**Defect formation energy and maximum shift of a host atom of point defects in crystals that contain germanium**

I calculated the defect formation energy and maximum shift of a host atom of 17 point defects in crystals that contain germanium with r2SCAN in the unnamed plane-wave code, and the table below lists the results.

```
crystal	crystal structure	defect	defect formation energy (eV)	max. shift of a host atom (Å)
Si9GeC4	Cm	Si vacancy (site 5 of 9), cell of 41 atoms	1.86	0.455
SrNi2Ge	P6_3/mmc	Sr interstitial, cell of 33 atoms	3.18	0.453
Ti6Ni16Ge7	Fm-3m	Ni interstitial, cell of 30 atoms	-0.17	0.502
SiGe5Sn6	Cm	H interstitial, cell of 25 atoms	1.25	0.562
HfGeO4	I4_1/a	Hf-on-Ge antisite, cell of 24 atoms	-5.03	0.187
Ti2SiGe	P2/m	Ge-on-Ti antisite, +1.5% biaxial strain in the (001) plane, cell of 24 atoms	2.02	0.351
LaCu2Ge2	I4/mmm	La-on-Cu antisite, cell of 25 atoms	2.54	0.316
HfNiGe	half-Heusler	Ge vacancy, cell of 23 atoms	4.73	0.071
Ge2Sn3C	P3m1	Sn vacancy (next to 1 C), cell of 23 atoms	2.52	0.616
Si3GeO8	Cmmm	O vacancy (site 2 of 3), cell of 23 atoms	5.71	0.404
Ca2GeO4	P2_1/c	Ge-on-Ca antisite (site 2 of 2), cell of 28 atoms	5.40	0.461
Ni2Pd2Si3Ge	Pm	Ge interstitial, cell of 33 atoms	3.01	2.193
Si3Ge2SnN8	Pm	Sn interstitial, cell of 43 atoms	4.35	2.346
Si6GeC5	Pmm2	Ge interstitial, cell of 49 atoms	5.86	0.865
TiVSi2Ge2	F222	Ge-on-Ti antisite, cell of 36 atoms	5.30	0.128
Si7Ge8Sn	F-43m	Sn-on-Ge antisite (next to 3 Si and 1 Sn), cell of 32 atoms	0.70	0.125
PdPtGe	Pm	Pt vacancy (site 2 of 3), cell of 26 atoms	0.87	0.298
```

In this set the defect formation energy is lowest for the Hf-on-Ge antisite in HfGeO4 (-5.03 eV) and highest for the Ge interstitial in Si6GeC5 (5.86 eV). I see no clear relation between the defect formation energy and the maximum shift of a host atom in this table.

For the defect energies I assume neutral defects and atoms exchanged with the pure elements.